Crystals of space group P1: computed effective electron mass, volume per atom and formation energy

The table below lists effective electron mass, volume per atom and formation energy for 9 crystals of space group P1, all calculated with PBEsol in VASP.

| crystal | electron mass (mₑ) | volume per atom (Å³) | formation energy (eV/atom) |
|---|---|---|---|
| K2Li8NbSbO10 | 0.83 | 10.810 | -2.104 |
| Na2ZnSnO4 | 0.29 | 11.545 | -1.693 |
| Mg3Zn2GeO6 | 0.43 | 11.862 | -1.982 |
| Na6Li2HfO6 | 0.43 | 12.075 | -1.906 |
| Nb2SbAsO8 | 1.40 | 12.946 | -2.139 |
| ZnGa2CdCu2S6 | 0.11 | 19.431 | -0.623 |
| Al2Cu2TeSeS2 | 0.17 | 20.872 | -0.607 |
| Zn6Te2Se3S | 0.07 | 21.306 | -0.433 |
| CdAg2HgAs2S6 | 0.50 | 21.447 | -0.216 |

CdAg2HgAs2S6 comes out on top for formation energy with -0.216 eV/atom, while Nb2SbAsO8 sits at the bottom with -2.139 eV/atom. Sorting by formation energy mostly sorts by volume per atom as well: crystals with a higher formation energy generally show a larger volume per atom. Na2ZnSnO4 goes against this: its formation energy is higher than that of Nb2SbAsO8 (-1.693 eV/atom against -2.139 eV/atom), yet its volume per atom is smaller (11.545 Å³ against 12.946 Å³). If we split the table, the 4 crystals that contain sulfur come to -0.470 eV/atom on average for formation energy, and the remaining ones to -1.965 eV/atom.